### Calculated volume per atom, transverse speed of sound and Young's modulus of crystals of space group Pm

The table below lists the volume per atom, transverse speed of sound and Young's modulus of 11 crystals of space group Pm, as calculated with PET-OMAD-S in UPET.

| crystal | volume per atom (Å³) | transverse speed of sound (km/s) | Young's modulus (GPa) |
|---|---|---|---|
| Si8GeC7 | 11.4 | 6.372 | 335.40 |
| Si7C | 17.2 | 4.846 | 148.90 |
| ZrHfPd2Si4 | 15.8 | 2.289 | 111.86 |
| ZrTiSiGe | 16.4 | 3.666 | 202.23 |
| ZrTiPd2Si4 | 15.4 | 2.436 | 102.51 |
| Mg3CdTe4 | 33.6 | 1.650 | 31.74 |
| Nb2PtIrMo4 | 15.7 | 2.671 | 241.82 |
| Mo4SiGe7 | 15.2 | 3.609 | 268.96 |
| Sn2Pb6TeSe7 | 28.5 | 1.679 | 57.47 |
| Mg3CdHgSe4S | 26.3 | 1.694 | 36.54 |
| HfTi3Si2Ge2 | 15.6 | 3.429 | 204.49 |

The volume per atom ranges from 11.4 Å³ for Si8GeC7 to 33.6 Å³ for Mg3CdTe4. For most pairs of crystals in the table, the one with the larger volume per atom has the lower Young's modulus. An exception is ZrTiSiGe compared with ZrTiPd2Si4: its volume per atom is larger, 16.4 Å³ against 15.4 Å³, yet its Young's modulus, 202.23 GPa, is higher than the 102.51 GPa of ZrTiPd2Si4. ZrTiPd2Si4 and Mo4SiGe7 have nearly the same volume per atom, 15.4 Å³ and 15.2 Å³, yet differ clearly in Young's modulus, with 102.51 GPa against 268.96 GPa. Separating the 7 crystals that contain silicon from the others gives mean volume per atom values of 15.3 Å³ and 26.0 Å³ respectively.